**Listing of distance to the site's neighbours and change in volume per atom for point defects in crystals that contain indium**

Below are 8 point defects in crystals that contain indium with their distance to the site's neighbours and change in volume per atom, each calculated in VASP 6.6.1 using r2SCAN+D3(BJ).

| crystal | crystal structure | defect | mean distance to neighbours (Å) | change in volume (%) |
|---|---|---|---|---|
| In2O3 | Pbcn | 12.5% Ga | 2.042 | -3.267 |
| InSe | P-6m2 | P-doped, cell of 32 atoms | 2.505 | -1.327 |
| InSb | zinc blende | 25% Hg | 2.783 | -1.301 |
| GaIn3TeSe3 | P3m1 | As-doped, cell of 32 atoms | 2.473 | -0.988 |
| In8Se7S | Pm | 6.25% Cd | 2.669 | -0.538 |
| GaIn3Te2Se2 | P3m1 | Bi-doped, cell of 32 atoms | 2.905 | -0.362 |
| In3Te4 | R-3m | Sn-doped, cell of 28 atoms | 3.064 | 0.648 |
| Ga3InSe4 | P3m1 | Bi-doped, cell of 32 atoms | 2.692 | 1.113 |

A larger distance to the site's neighbours mostly goes with a larger change in volume per atom. Not every pair follows the rule. The distance to the site's neighbours of InSb with 25% Hg is larger than that of In8Se7S with 6.25% Cd, 2.783 Å against 2.669 Å, yet its change in volume per atom, -1.301 %, is smaller than that of In8Se7S with 6.25% Cd, -0.538 %. The distance to the site's neighbours is largest for Sn-doped In3Te4, at 3.064 Å, and smallest for In2O3 with 12.5% Ga, at 2.042 Å.